**Electron affinity, band gap, mean nearest-neighbour distance and surface energy of films that contain potassium**

I calculated the electron affinity, band gap, mean nearest-neighbour distance and surface energy of 15 films that contain potassium with PBE, using VASP, and the values are collected in the table below.

| crystal | crystal structure | film | electron affinity (eV) | band gap (eV) | mean nearest-neighbour distance (Å) | surface energy (J/m²) |
|---|---|---|---|---|---|---|
| KI(001) | rock salt | 7.2 Å | 1.82 | 4.0 | 3.5398 | 0.080 |
| K2NaCl3(110) | I4/mmm | 9.3 Å | 1.43 | 4.8 | 2.9241 | 0.095 |
| K2BrCl(110) | P4/mmm | 6.6 Å | 1.53 | 4.6 | 3.1957 | 0.104 |
| KSbS2(001) | C2/c | 11.9 Å | 3.31 | 1.5 | 2.6301 | 0.130 |
| Cs2KScCl6(110) | Fm-3m | 15.7 Å | 2.72 | 3.8 | 2.7814 | 0.157 |
| K2S(111) | antifluorite | 12.9 Å | 1.15 | 2.1 | 3.2278 | 0.173 |
| K2TaAgS4(010) | Fddd | 13.5 Å | 3.04 | 2.0 | 2.5622 | 0.174 |
| KLi2PS4(100) | I-42m | 16.3 Å | 3.41 | 2.4 | 2.3068 | 0.249 |
| KNaTe(001) | Pnma | 18.8 Å | 1.75 | 1.8 | 3.2313 | 0.267 |
| KBiS2(11-20) | R-3m | 8.3 Å | 2.42 | 2.1 | 2.7356 | 0.268 |
| KNaSe(001) | Pnma | 8.8 Å | 1.57 | 1.8 | 2.9703 | 0.295 |
| KGdSeO(11-20) | R3m | 5.8 Å | 2.48 | 1.6 | 2.4746 | 0.364 |
| KMgAs(100) | P4/nmm | 4.6 Å | 1.67 | 1.0 | 2.8123 | 0.395 |
| KLaPdO3(100) | C2/m | 19.6 Å | 2.60 | 0.3 | 2.2291 | 0.504 |
| KAlMo2O8(10-10) | P-3m1 | 9.7 Å | 5.76 | 0.6 | 1.8234 | 1.907 |

The band gap ranges from 0.3 eV for KLaPdO3(100) up to 4.8 eV for K2NaCl3(110). I see a general trend: a larger band gap usually comes with a lower surface energy. An exception I noticed is KBiS2(11-20): its band gap of 2.1 eV is above the 1.5 eV of KSbS2(001), but its surface energy, 0.268 J/m², is higher than the 0.130 J/m² I get for KSbS2(001).